## Crystals of space group P-4m2: densities of states near the Fermi level

Below are the calculated densities of states near the Fermi level of 9 crystals of space group P-4m2. The calculations used PBEsol as implemented in PySCF 2.15.1. The calculations start from structures that had previously been relaxed with PBE. The mean atomic mass is not a result of the calculations, but follows directly from the chemical formula.

| crystal | DOS within 0.2 eV of the Fermi level (states/eV per atom) | mean atomic mass (u) |
|---|---|---|
| Li2TaTe2 | 0.8 | 90.01 |
| Li2FeTe2 | 0.8 | 64.98 |
| AlInAs2N4 | 0.3 | 43.46 |
| Li2CrTe2 | 0.4 | 64.22 |
| Cu2IN | 0.7 | 67.00 |
| Li2VTe2 | 0.5 | 64.00 |
| Si2GeC | 0.2 | 35.20 |
| ZrNbO4 | 0.6 | 41.35 |
| Si3C | 0.1 | 24.07 |

Of the crystals in the table, 4 contain tellurium. Their mean density of states near the Fermi level is 0.6 states/eV per atom, against 0.4 states/eV per atom for the others. Crystals with a higher density of states near the Fermi level tend to have a higher mean atomic mass as well, though not in every case. The tendency does not hold for ZrNbO4 and Li2CrTe2. Although the density of states near the Fermi level of ZrNbO4 is higher (0.6 states/eV per atom compared with 0.4 states/eV per atom), its mean atomic mass of 41.35 u is lower than the 64.22 u of Li2CrTe2.